Calculations with MACE-MPA-0+D3(BJ), carried out in MACE 0.3.16, give the layer spacing and mean nearest-neighbour distance of the 10 sheets that contain tin listed below.

| crystal | form | layer spacing (Å) | mean nearest-neighbour distance (Å) |
|---|---|---|---|
| ZnSnTe2 | 3 layers | 8.0689 | 2.6955 |
| SnSe2 | 2 layers | 6.0764 | 2.7201 |
| Sn3Se5S | 4 layers | 6.0444 | 2.6721 |
| Sn3Se4S2 | 2 layers | 5.9062 | 2.6410 |
| ZrSnS4 | 3 layers | 5.7189 | 2.5680 |
| HfSn3S8 | 2 layers | 5.6155 | 2.5634 |
| Sn4SeS7 | 2 layers | 5.6142 | 2.5878 |
| ZrSn2S6 | 2 layers | 5.5740 | 2.5652 |
| Ti2Sn3S10 | 2 layers | 5.5183 | 2.4865 |
| ZnSn3O4 | 3 layers | 4.8022 | 2.1135 |

A tendency can be seen for the mean nearest-neighbour distance to be larger in crystals whose layer spacing is larger. Compared with SnSe2, ZnSnTe2 has the larger layer spacing (8.0689 Å against 6.0764 Å). Even so, its mean nearest-neighbour distance is smaller: 2.6955 Å against 2.7201 Å. The layer spacing spans from 4.8022 Å for ZnSn3O4 up to 8.0689 Å for ZnSnTe2.